# Values of distance to the site's neighbours and substitution energy in niobium-doped crystals

For 11 niobium-doped crystals, we calculated the distance to the site's neighbours and substitution energy with rev-vdW-DF2, using VASP 6.6.1. The results are collected in the table below.

\begin{tabular}{lrrrr}
\hline
crystal & crystal structure & defect & mean distance to neighbours (Å) & substitution energy (eV) \\
\hline
GaSe & P-6m2 & Nb-doped, cell of 32 atoms & 2.531 & 2.17 \\
ZrHfTe2Se2 & P-3m1 & Nb-doped, cell of 24 atoms & 2.831 & 1.22 \\
HfTaSe4 & P-3m1 & Nb-doped, cell of 24 atoms & 2.638 & -0.18 \\
TaMoSe4 & P-6m2 & Nb-doped, cell of 24 atoms & 2.597 & -0.21 \\
MoO3 & P2\_1/m & Nb-doped, cell of 32 atoms & 1.924 & -0.23 \\
PtSe2 & CdI2 type & Nb-doped, cell of 27 atoms & 2.615 & -0.35 \\
TaTeSe & P-6m2 & Nb-doped, cell of 24 atoms & 2.807 & -0.42 \\
TaWTe2Se2 & P-6m2 & Nb-doped, cell of 24 atoms & 2.795 & -1.04 \\
GeSn2Se6 & P-3m1 & Nb-doped, cell of 36 atoms & 2.623 & -1.13 \\
WMoTe2S2 & P3m1 & Nb-doped, cell of 24 atoms & 2.613 & -1.23 \\
WMoTe2Se2 & P-6m2 & Nb-doped, cell of 24 atoms & 2.603 & -1.25 \\
\hline
\end{tabular}

The substitution energy ranges from -1.25 eV for Nb-doped WMoTe2Se2 to 2.17 eV for Nb-doped GaSe. In this table, the distance to the site's neighbours shows no clear dependence on the substitution energy. The 3 crystals that contain tungsten have a mean substitution energy of -1.17 eV, compared with 0.11 eV for the rest. Each defect is neutral, and its energy is defined for atoms exchanged with the pure elements.